# Maximum zone-centre phonon frequency without LO shift, mean nearest-neighbour distance and minimum optical phonon frequency of crystals that contain sulfur

For 14 crystals that contain sulfur we calculated the maximum zone-centre phonon frequency without LO shift, mean nearest-neighbour distance and minimum optical phonon frequency with PET-OMat-S, using UPET, and the results are collected in the following table.

```
crystal,structure,"max. phonon at Γ, no LO shift (cm⁻¹)",mean nearest-neighbour distance (Å),min. optical phonon at Γ (cm⁻¹)
LiAlS2,P6_3/mmc,688.82,2.30,-201.6
InAu2BS4,I-4,576.11,2.17,-31.2
HfPbSO2,P4/mmm,465.41,2.34,-150.3
GaCo3SnS2,R-3m,439.38,2.28,85.8
Y2NiSnS6,P-6m2,401.87,2.46,-70.8
Zn2TeS,P6_3mc,305.62,2.45,24.6
ZnBiS,Pnma,289.61,2.53,-54.4
YCoS3,cubic perovskite,289.29,2.42,-194.7
Mg3SeS2,I4/mmm,269.59,2.60,91.8
MgPb2SeS2,Imm2,233.81,2.78,-126.4
Ge5Se4S,R-3m,222.05,2.80,-112.0
MgHg2Se2S,P3m1,218.02,2.78,-71.7
Cd2SnTeS2,Imm2,181.97,2.82,-77.0
Sn7Te3Se3S,Cm,176.71,2.90,-83.6
```

- The mean nearest-neighbour distance and the maximum zone-centre phonon frequency without LO shift mostly move in opposite directions here.
- Not every pair fits. Y2NiSnS6 has a mean nearest-neighbour distance of 2.46 Å and YCoS3 one of 2.42 Å, so the mean nearest-neighbour distance of Y2NiSnS6 is larger, but the maximum zone-centre phonon frequency without LO shift of Y2NiSnS6 is higher: 401.87 cm⁻¹, compared with 289.29 cm⁻¹ for YCoS3.
- The mean nearest-neighbour distance is almost identical for LiAlS2 and GaCo3SnS2, 2.30 Å against 2.28 Å, yet their maximum zone-centre phonon frequencies without LO shift differ clearly, 688.82 cm⁻¹ against 439.38 cm⁻¹.

The table uses negative numbers for imaginary phonon frequencies. So wherever a negative frequency shows up, we can conclude that the structure is not stable in this form.